## Summary of Fermi velocity and density of states near the Fermi level across crystals that contain silver

Entries: 11 crystals that contain silver. Columns: Fermi velocity and density of states near the Fermi level, as calculated with LDA in FLEUR MaX-R8.1. Before these runs, all structures were relaxed using PBEsol. Mean atomic mass comes from the formula alone, not from the calculations. Whether every crystal here can actually be made is not settled by calculations of this kind. Some are known only on paper.

```
crystal,structure,mean Fermi velocity (×10⁵ m/s),DOS within 0.2 eV of the Fermi level (states/eV per atom),mean atomic mass (u)
Li3Ag,Fm-3m,7.321,0.4,32.17
Al3Ag,Cmmm,10.679,0.4,47.20
AlAg,P4/nmm,9.674,0.3,67.43
TiAlAgRu,I-4m2,3.417,0.7,70.95
NbAlCuAg,P4mm,6.458,0.3,72.83
MgAgSb,half-Heusler,7.310,0.2,84.64
NbAg,NiAs type,2.429,1.1,100.39
NbAg2Rh,P4/mmm,3.479,1.0,102.89
TaAlAgRu,I-4m2,3.208,0.9,104.22
AlAgAu,R3m,10.475,0.3,110.61
AgIr3,Cmmm,3.211,1.5,171.13
```

Crystals with a higher density of states near the Fermi level mostly have a lower Fermi velocity. Not every pair follows this. For Al3Ag the density of states near the Fermi level is 0.4 states/eV per atom, for MgAgSb it is 0.2 states/eV per atom, yet the Fermi velocity of Al3Ag, at 10.679 ×10⁵ m/s, is higher than the 7.310 ×10⁵ m/s of MgAgSb. The Fermi velocity ranges from 2.429 ×10⁵ m/s for NbAg to 10.679 ×10⁵ m/s for Al3Ag. Mean Fermi velocity: 4.122 ×10⁵ m/s for the 3 crystals that contain niobium, 6.912 ×10⁵ m/s for the rest.